**Calculated effective hole mass and effective electron mass of crystals that contain gallium**

The table lists the effective hole mass and effective electron mass of 11 crystals that contain gallium, calculated with mBJ in VASP 6.6.1. All calculations use structures relaxed earlier with PBEsol. Mean atomic masses follow from the formulas, not from the calculations.

| crystal | structure | hole mass (mₑ) | electron mass (mₑ) | mean atomic mass (u) |
|---|---|---|---|---|
| ScGa2InO6 | R3 | 2.540 | 0.40 | 39.5 |
| NbGaO4 | Cmmm | 2.036 | 0.90 | 37.8 |
| Lu2GaInO6 | P-3m1 | 1.234 | 0.39 | 63.0 |
| ScGaInN3 | Cm | 0.764 | 0.24 | 45.3 |
| Ga3InN4 | P3m1 | 0.697 | 0.21 | 47.5 |
| AlGa3In2P6 | Cm | 0.377 | 0.27 | 54.3 |
| GaIn2AsP2 | Imm2 | 0.241 | 0.11 | 72.7 |
| Al3GaSb4 | P3m1 | 0.215 | 0.12 | 79.7 |
| AlGa2InSb2As2 | Pm | 0.178 | 0.12 | 84.3 |
| Ga3In3Sb3AsP2 | Pm | 0.141 | 0.08 | 88.0 |
| AlGa3In2Sb6 | Cm | 0.137 | 0.06 | 99.7 |

The effective electron mass ranges from 0.06 mₑ for AlGa3In2Sb6 to 0.90 mₑ for NbGaO4. A larger effective electron mass tends to go with a larger effective hole mass.

AlGa2InSb2As2 is an exception: its effective electron mass is larger than that of GaIn2AsP2 (0.12 mₑ against 0.11 mₑ), yet its effective hole mass is smaller (0.178 mₑ against 0.241 mₑ). Averaged over the 3 crystals that contain oxygen, the effective electron mass is 0.56 mₑ. Over the others it is 0.15 mₑ.